# Minimum direct gap and volume per atom for a set of crystals of space group P-6m2

For 11 crystals of space group P-6m2, the minimum direct gap and volume per atom were calculated with r2SCAN+D4 using VASP 6.6.1, and the results are collected in the table below. Unlike the other columns, the mean atomic mass is not calculated but is determined by the formula alone.

| crystal | mean atomic mass (u) | minimum direct gap (eV) | volume per atom (Å³) |
|---|---|---|---|
| AlB3N4 | 14.4 | 3.09 | 10.708 |
| NaCdCO3F | 30.6 | 2.94 | 13.012 |
| KCdCO3F | 32.9 | 2.67 | 13.882 |
| Al2CuAgO4 | 36.2 | 2.37 | 10.351 |
| RbCdCO3F | 39.6 | 2.43 | 14.537 |
| Al2SeS | 41.2 | 2.73 | 23.396 |
| CsCdCO3F | 46.3 | 2.12 | 15.650 |
| Al2AgAuO4 | 52.9 | 2.20 | 10.961 |
| In2SeS | 85.2 | 1.01 | 28.287 |
| InSe | 96.9 | 0.84 | 29.815 |
| InTe | 121.2 | 0.77 | 36.296 |

The volume per atom ranges from 10.351 Å³ for Al2CuAgO4 to 36.296 Å³ for InTe. The volume per atom and the mean atomic mass tend to increase together: crystals with a larger volume per atom mostly show a higher mean atomic mass. RbCdCO3F departs from this tendency: its volume per atom is larger than that of Al2AgAuO4 (14.537 Å³ against 10.961 Å³), yet its mean atomic mass is lower (39.6 u against 52.9 u). The volume per atom increases monotonically along NaCdCO3F 13.012 Å³, KCdCO3F 13.882 Å³, RbCdCO3F 14.537 Å³, CsCdCO3F 15.650 Å³, a series in which one element descends a group of the periodic table.